## Calculated densities of states near the Fermi level of crystals that contain sulfur

We calculate the densities of states near the Fermi level of 8 crystals that contain sulfur. We use LAK and run the calculations in VASP 6.6.1. The table below shows the results. We take the structures as relaxed with PBE+D3(BJ). No calculation gives the mean atomic mass. We take it from the formula.

| crystal | DOS within 0.2 eV of the Fermi level (states/eV per atom) | mean atomic mass (u) |
|---|---|---|
| TaTeS (P-6m2) | 1.082 | 113.5 |
| ReSeS (R3m) | 0.662 | 99.1 |
| ReWS4 (R3m) | 0.627 | 83.0 |
| Ti2TeSe2S (P3m1) | 0.477 | 68.9 |
| ReMoSe2S2 (R3m) | 0.467 | 84.0 |
| NbMoS4 (Pm) | 0.422 | 52.8 |
| TaWSe2S2 (P-6m2) | 0.416 | 97.8 |
| ReWTe2S2 (P3m1) | 0.415 | 114.9 |

The density of states near the Fermi level neither rises nor falls in any clear way with the mean atomic mass here. Compare TaTeS with ReWTe2S2. The mean atomic mass is almost equal (113.5 u and 114.9 u). The density of states near the Fermi level is not (1.082 states/eV per atom and 0.415 states/eV per atom).